# Density of states near the Fermi level and work function across a set of single layers

The table lists the density of states near the Fermi level and work function of 8 single layers, all calculated with optB88-vdW in VASP. Before these calculations, the structures had been relaxed with PBE+D3(BJ).

\begin{tabular}{lrr}
\hline
crystal & DOS within 0.2 eV of the Fermi level (states/eV per atom) & work function (eV) \\
\hline
ZrPbPBr & 0.423 & 4.454 \\
WMoTe4 & 0.192 & 4.651 \\
Ge2P2Te & 0.394 & 5.138 \\
NbS2 & 0.614 & 5.529 \\
HfVS4 & 0.473 & 6.053 \\
NbWS4 & 0.502 & 6.142 \\
VMoS4 & 0.558 & 6.170 \\
CoO2 & 0.752 & 8.088 \\
\hline
\end{tabular}

The work function spans from ZrPbPBr, at 4.454 eV, to CoO2, at 8.088 eV. Sort by work function and the density of states near the Fermi level mostly climbs along, though a few crystals step out of line. Compare NbWS4 and NbS2. The work function of NbWS4 is larger (6.142 eV against 5.529 eV), but its density of states near the Fermi level is lower (0.502 states/eV per atom against 0.614 states/eV per atom).